Results for films with (11-20) faces: mean nearest-neighbour distance and surface energy

Listed here are the mean nearest-neighbour distance and surface energy of 12 films with (11-20) faces. Each value was computed with PET-MAD-S 1.6 in UPET 0.3.1.

| crystal | crystal structure | film | mean nearest-neighbour distance (Å) | surface energy (J/m²) |
|---|---|---|---|---|
| GaInF6(11-20) | R-3 | 10.3 Å | 1.88 | 0.832 |
| InAlN2(11-20) | R3m | 6.6 Å | 1.90 | 1.586 |
| Sc3AlN4(11-20) | R-3m | 4.7 Å | 2.07 | 3.247 |
| ZrHf3N4(11-20) | R-3m | 8.0 Å | 2.18 | 2.821 |
| Co2NiSi6(11-20) | P-3m1 | 3.8 Å | 2.26 | 1.738 |
| CdZnS2(11-20) | P3m1 | 3.9 Å | 2.30 | 0.355 |
| Zn2SeS(11-20) | R3m | 5.8 Å | 2.31 | 0.506 |
| CdHgS2(11-20) | P3m1 | 4.1 Å | 2.46 | 0.284 |
| ZnCd2Te2S(11-20) | P3m1 | 4.3 Å | 2.53 | 0.258 |
| In3SbP2(11-20) | P3m1 | 4.3 Å | 2.55 | 0.467 |
| CdPbSeS(11-20) | P3m1 | 8.1 Å | 2.62 | 0.325 |
| CsNaCl2(11-20) | R-3m | 11.1 Å | 2.90 | 0.217 |

- The mean nearest-neighbour distance and the surface energy tend to run opposite. A larger mean nearest-neighbour distance usually comes with a lower surface energy.
- One exception is ZrHf3N4(11-20) against GaInF6(11-20). ZrHf3N4(11-20) has the larger mean nearest-neighbour distance (2.18 Å against 1.88 Å), but its surface energy is higher: 2.821 J/m² against 0.832 J/m².
- Sc3AlN4(11-20) has the highest surface energy in the table, 3.247 J/m². CsNaCl2(11-20) has the lowest surface energy, 0.217 J/m².
- For mean nearest-neighbour distance, Co2NiSi6(11-20) and CdZnS2(11-20) are close, at 2.26 Å and 2.30 Å. For surface energy they are far apart, at 1.738 J/m² and 0.355 J/m².